# Distance to the site's neighbours and maximum gap near the Fermi level of point defects in crystals that contain aluminium

We calculated the distance to the site's neighbours and maximum gap near the Fermi level of 12 point defects in crystals that contain aluminium with PBEsol, using the unnamed plane-wave code, and collected the results in the table.

| crystal | crystal structure | defect | mean distance to neighbours (Å) | max. gap near the Fermi level (eV) |
|---|---|---|---|---|
| AlGa2N3 | Imm2 | Si-doped, cell of 30 atoms | 1.78 | 2.545 |
| NaAlO2 | R-3m | Ge-doped, cell of 64 atoms | 2.06 | 3.784 |
| Al2GaInN4 | Cm | Mg-doped, cell of 32 atoms | 2.06 | 1.805 |
| ScAlN2 | Cm | Ge-doped, cell of 36 atoms | 2.09 | 0.811 |
| MgAlInO4 | R3m | Hg-doped, cell of 28 atoms | 2.14 | 1.316 |
| ZnAlGaO4 | Imma | Sb-doped, cell of 28 atoms | 2.17 | 1.422 |
| GaAl3As4 | Amm2 | Si-doped, cell of 64 atoms | 2.40 | 0.942 |
| AlGa5As3P3 | Cm | Ge-doped, cell of 36 atoms | 2.40 | 0.816 |
| AlGa2InAs4 | P-4m2 | Ti-doped, cell of 32 atoms | 2.49 | 0.454 |
| GaAlP2 | P3m1 | Hg-doped, cell of 36 atoms | 2.50 | 1.258 |
| AlIn5As2P4 | Cm | Ge-doped, cell of 36 atoms | 2.55 | 0.477 |
| Al6Ge5 | R-3c | P-doped, cell of 66 atoms | 2.57 | 0.293 |

P-doped Al6Ge5 has the largest distance to the site's neighbours, 2.57 Å, and Si-doped AlGa2N3 the smallest, 1.78 Å. As a rule, the larger the distance to the site's neighbours, the smaller the maximum gap near the Fermi level, though not without exceptions. Not every pair follows this. For Hg-doped GaAlP2 and Ge-doped ScAlN2 the distance to the site's neighbours is 2.50 Å and 2.09 Å, and the maximum gap near the Fermi level is 1.258 eV and 0.811 eV, so Hg-doped GaAlP2 has the larger distance to the site's neighbours but the larger maximum gap near the Fermi level.